For 11 films with (11-20) faces that contain carbon, the mean nearest-neighbour distance and surface energy were calculated with PET-OMat-S using UPET, and the results are collected in the table below.

| crystal | crystal structure | film | mean nearest-neighbour distance (Å) | surface energy (J/m²) |
|---|---|---|---|---|
| NbVCN(11-20) | P3m1 | 4.4 Å | 1.996 | 2.61 |
| HfMoCN(11-20) | P3m1 | 7.4 Å | 2.101 | 2.46 |
| Ta2AlC(11-20) | R-3m | 7.7 Å | 2.292 | 2.45 |
| CrMoCN(11-20) | P3m1 | 8.4 Å | 1.988 | 2.07 |
| Si3PbC4(11-20) | P3m1 | 4.8 Å | 1.854 | 1.61 |
| TaSi2C3(11-20) | P3m1 | 4.2 Å | 1.766 | 1.21 |
| SiC3(11-20) | R3m | 5.6 Å | 1.520 | 1.15 |
| Si2GeC(11-20) | P3m1 | 5.3 Å | 1.993 | 1.01 |
| Y2MgC2(11-20) | P-6m2 | 7.5 Å | 2.248 | 0.91 |
| Sc2SeC(11-20) | R3m | 5.6 Å | 2.227 | 0.69 |
| ScIn3C3(11-20) | P-6m2 | 3.8 Å | 2.211 | 0.37 |

Within this set, knowing the mean nearest-neighbour distance of a crystal says little about its surface energy.